In the following table, 13 films with (11-20) faces are compared by their ionisation energy and band gap, each value calculated with r2SCAN+D3(BJ) in VASP. Before these calculations, all structures were relaxed with r2SCAN.

```
crystal            crystal structure    film  ionisation energy (eV)  band gap (eV)
Hg2TeS(11-20)                    R3m   8.8 Å                     5.4          0.995
Mg3HgSe2S2(11-20)               P3m1  10.4 Å                     6.1          2.145
MgGeN2(11-20)                    R3m   6.4 Å                     5.2          1.339
CsSbF6(11-20)                    R-3   7.6 Å                    10.0          6.383
InAs(11-20)                 wurtzite  10.7 Å                     5.2          1.138
GaInSbP(11-20)                  P3m1   6.3 Å                     5.1          0.504
MgHgSe2(11-20)                   R3m   8.6 Å                     6.1          1.753
Ga2InSbAs2(11-20)               P3m1   4.3 Å                     5.3          1.672
Li2HCl(11-20)                   R-3m  11.6 Å                     5.6          4.251
ZnCdHgTe3(11-20)                P3m1   9.0 Å                     5.4          1.528
ZnHgSeS(11-20)                   R3m   8.1 Å                     5.9          1.549
Zn2TeSe(11-20)                  P3m1   4.2 Å                     6.0          3.204
AlInSbP(11-20)                   R3m   8.5 Å                     5.3          1.395
```

Of all the entries, CsSbF6(11-20) reaches the highest ionisation energy and GaInSbP(11-20) the lowest ionisation energy, at 10.0 eV and 5.1 eV respectively. A tendency can be seen for the ionisation energy to be higher in crystals whose band gap is larger. For Li2HCl(11-20) and MgHgSe2(11-20) the tendency does not hold. With 4.251 eV, the band gap of Li2HCl(11-20) is larger than the 1.753 eV of MgHgSe2(11-20), yet its ionisation energy, 5.6 eV, is lower than 6.1 eV.